**Density, formation energy and longitudinal speed of sound across crystals that contain molybdenum**

For 12 crystals that contain molybdenum, I give the density, formation energy and longitudinal speed of sound below. These are calculated values, obtained with PBEsol as implemented in the unnamed code. Unlike the other columns, the mean atomic mass follows from the formula alone.

| crystal | density (g/cm³) | formation energy (eV/atom) | longitudinal speed of sound (km/s) | mean atomic mass (u) |
|---|---|---|---|---|
| Hf2NbMo3N6 (P-62m) | 10.768 | -1.02 | 7.470 | 68.48 |
| ScVMo2 (P2/m) | 7.629 | 0.12 | 5.643 | 71.95 |
| Ta3Mo3C5N (P2) | 11.785 | -0.39 | 7.268 | 75.40 |
| HfMoN2 (P312) | 11.744 | -1.07 | 6.956 | 75.61 |
| TaNbMoP3 (P3m1) | 8.517 | -0.95 | 6.808 | 77.12 |
| Mo3As2P (P-62c) | 8.505 | -0.43 | 6.639 | 78.11 |
| Ta5Mo3N8 (Amm2) | 13.249 | -0.92 | 6.826 | 81.54 |
| Ta3MoC4 (Pmmm) | 13.254 | -0.49 | 6.924 | 85.86 |
| Ta2WMoN4 (Amm2) | 14.058 | -0.87 | 6.803 | 87.21 |
| TaMoAs4 (P2/m) | 9.331 | -0.40 | 5.414 | 96.10 |
| Ta3Mo5 (Im-3m) | 13.217 | -0.16 | 5.438 | 127.82 |
| NbW4Mo (C2/m) | 16.116 | -0.06 | 5.479 | 154.04 |

Hf2NbMo3N6 has the highest longitudinal speed of sound here (7.470 km/s), while TaMoAs4 has the lowest (5.414 km/s). On the whole, a higher longitudinal speed of sound mostly comes with a lower mean atomic mass here. Compare Ta3MoC4 with ScVMo2: Ta3MoC4 has the higher longitudinal speed of sound (6.924 km/s versus 5.643 km/s), but a mean atomic mass (85.86 u) that is higher than that of ScVMo2 (71.95 u).